Below are the effective electron mass, density, volume per atom and maximum zone-centre phonon frequency without LO shift of 11 crystals of space group P-6m2. All values come from PBE calculations run in the unnamed code.

```
crystal	electron mass (mₑ)	density (g/cm³)	volume per atom (Å³)	max. phonon at Γ, no LO shift (cm⁻¹)
Zn2BrCl3	0.2	3.383	25.9	279.7
AlGaIn2O6	0.2	6.041	11.6	692.8
KSrCO3F	0.6	2.928	16.7	1399.0
Ca2BrCl3	0.5	2.056	35.9	277.8
GaInCu2O4	0.5	6.091	12.8	691.2
Cd2BrCl3	0.2	3.573	31.8	275.9
Mg2TeSe	0.3	4.443	23.8	328.5
CsBa2AsBr2	0.3	4.218	42.1	151.9
Li2GaInO4	0.3	4.346	12.5	909.3
Lu2ScAlO6	0.9	6.867	12.5	785.2
Pb6TeSe4S	0.3	6.371	37.3	183.2
```

At 1399.0 cm⁻¹, the maximum zone-centre phonon frequency without LO shift of KSrCO3F is the highest in the table. The lowest is that of CsBa2AsBr2, at 151.9 cm⁻¹. Across the table, the volume per atom tends to be smaller in crystals whose maximum zone-centre phonon frequency without LO shift is higher. The tendency does not hold for KSrCO3F and AlGaIn2O6. Although the maximum zone-centre phonon frequency without LO shift of KSrCO3F, 1399.0 cm⁻¹, is higher than that of AlGaIn2O6, 692.8 cm⁻¹, its volume per atom of 16.7 Å³ is larger than the 11.6 Å³ of AlGaIn2O6. The 5 crystals that contain oxygen have a mean maximum zone-centre phonon frequency without LO shift of 895.5 cm⁻¹, the others one of 249.5 cm⁻¹.

PBE tends to overestimate volumes slightly, which makes the calculated densities slightly too low.